# The work function and net spin moment per atom of films with (010) faces

This table gathers the work function and net spin moment per atom of 6 films with (010) faces, all computed at the LDA level with SIESTA 5.4.2.

<table>
<tr><th>crystal</th><th>crystal structure</th><th>film</th><th>work function (eV)</th><th>net moment per atom (μB)</th></tr>
<tr><td>Li2CuO2(010)</td><td>Immm</td><td>3.6 Å</td><td>3.24</td><td>0.192</td></tr>
<tr><td>Fe2Co3Mo(010)</td><td>–</td><td>12 Å, Mo at the surface</td><td>4.57</td><td>1.347</td></tr>
<tr><td>FeNiPd(010)</td><td>Imm2</td><td>8.8 Å</td><td>4.64</td><td>1.289</td></tr>
<tr><td>FeCoNi(010)</td><td>Imm2</td><td>3.5 Å</td><td>4.66</td><td>1.688</td></tr>
<tr><td>FeCo(010)</td><td>–</td><td>12 Å, Fe at the surface</td><td>4.92</td><td>2.133</td></tr>
<tr><td>TiVO4(010)</td><td>Cmmm</td><td>12.9 Å</td><td>5.43</td><td>0.165</td></tr>
</table>

No consistent connection between net spin moment per atom and work function can be read from these values. Among these crystals, TiVO4(010) has the largest work function, at 5.43 eV, and Li2CuO2(010) the smallest, at 3.24 eV.